Here are 8 films that contain manganese, each with its work function and maximum atomic spin moment. The numbers come from calculations with vdW-DF-C09, run in SIESTA. Before these calculations, the structures had already been relaxed with PBEsol.

```
crystal          crystal structure                    film  work function (eV)  max. spin moment of an atom (μB)
MnO(001)                 rock salt                  17.4 Å                2.96                              4.41
BaMn2P2(101)                I4/mmm                  10.8 Å                3.70                              2.86
Mn2NiPd(110)                P4/mmm                   4.1 Å                4.35                              3.89
MnGaNi2(100)                I4/mmm                   7.5 Å                4.35                              3.91
Mn3Sn(0001)               P6_3/mmc                   6.4 Å                4.40                              2.39
Mn3Ni3Sn2(0001)                  –  8 Å, Ni at the surface                4.54                              2.59
Mn3Fe3Sn2(0001)                  –  8 Å, Fe at the surface                4.55                              2.14
MnB(001)                      Pnma                   6.1 Å                4.79                              2.28
```

Of all the crystals here, MnB(001) has the largest work function, at 4.79 eV. MnO(001) has the smallest, at 2.96 eV. Look down the table, and a pattern appears. A larger work function generally goes with a smaller maximum atomic spin moment.

Compare MnGaNi2(100) with BaMn2P2(101). The work function is 4.35 eV for MnGaNi2(100) and 3.70 eV for BaMn2P2(101). The maximum atomic spin moment is 3.91 μB for MnGaNi2(100) and 2.86 μB for BaMn2P2(101). So MnGaNi2(100) has the larger work function but the larger maximum atomic spin moment. By work function, Mn2NiPd(110) and Mn3Sn(0001) are close to twins, at 4.35 eV and 4.40 eV. By maximum atomic spin moment, they are clearly apart, at 3.89 μB and 2.39 μB.